### Minimum direct gaps for a set of crystals with the zinc-blende structure

For 13 crystals with the zinc-blende structure, the minimum direct gaps were calculated with HSEsol, using VASP 6.6.1. The values are collected below. All structures used here come from an earlier relaxation with r2SCAN. Unlike the other columns, the mean atomic mass comes from the formula, not from the calculations.

| crystal | mean atomic mass (u) | minimum direct gap (eV) |
|---|---|---|
| ZnTe | 96.49 | 2.100 |
| CdSe | 95.69 | 1.377 |
| CuI | 95.22 | 2.515 |
| AlSb | 74.37 | 2.126 |
| SiSn | 73.40 | 1.284 |
| InP | 72.90 | 1.288 |
| ZnSe | 72.18 | 2.283 |
| AlAs | 50.95 | 2.774 |
| GaP | 50.35 | 2.723 |
| GeC | 42.32 | 4.565 |
| AlP | 28.98 | 4.104 |
| BP | 20.89 | 4.331 |
| SiC | 20.05 | 5.687 |

Crystals with a higher mean atomic mass mostly have a smaller minimum direct gap, though not in every case. This does not hold for ZnTe against SiSn. With 96.49 u its mean atomic mass is higher than the 73.40 u of SiSn, but its minimum direct gap is larger: 2.100 eV compared with 1.284 eV. CuI and InP also go against the trend. CuI has the higher mean atomic mass (95.22 u against 72.90 u), yet its minimum direct gap is larger (2.515 eV against 1.288 eV). Of the crystals in the table, SiC has the largest minimum direct gap, 5.687 eV, and SiSn the smallest, 1.284 eV. Replacing one element by the next heavier one of its group lowers the minimum direct gap each time: AlP 4.104 eV, AlAs 2.774 eV, AlSb 2.126 eV.